Lattice parameter a and maximum atomic spin moment of crystals of space group P-4m2: calculated values

For 15 crystals of space group P-4m2, the lattice parameter a and maximum atomic spin moment were computed at the PBEsol level with GPAW. The values are given in the table.

```
crystal      a (Å)  max. spin moment of an atom (μB)
TaVO4       3.4315                             1.779
HfVO4       3.4571                             1.028
Hf3VO8      3.5178                             1.044
MnFeCo2Ni4  3.5204                             2.748
FeCo3Cu3Mo  3.5486                             2.751
NbMnCo3Cu3  3.5964                             3.319
NbCo3Cu3Ru  3.6158                             1.230
NbCo3Cu3Os  3.6254                             0.881
AlFeNi3Pd3  3.6860                             3.052
V2Cu3Ir3    3.6875                             0.806
Mn2AgPdAs2  3.8490                             3.643
CrAl2FeGe2  3.8994                             1.706
Fe4Co2SiGe  3.9557                             2.638
VGe2Sn      4.2247                             0.923
MgMnTe2     4.4919                             4.146
```

The values gave no indication of a clear link between the maximum atomic spin moment and the lattice parameter a. Grouping the crystals showed a mean maximum atomic spin moment of 3.464 μB for the 4 that contain manganese, against 1.622 μB for all others.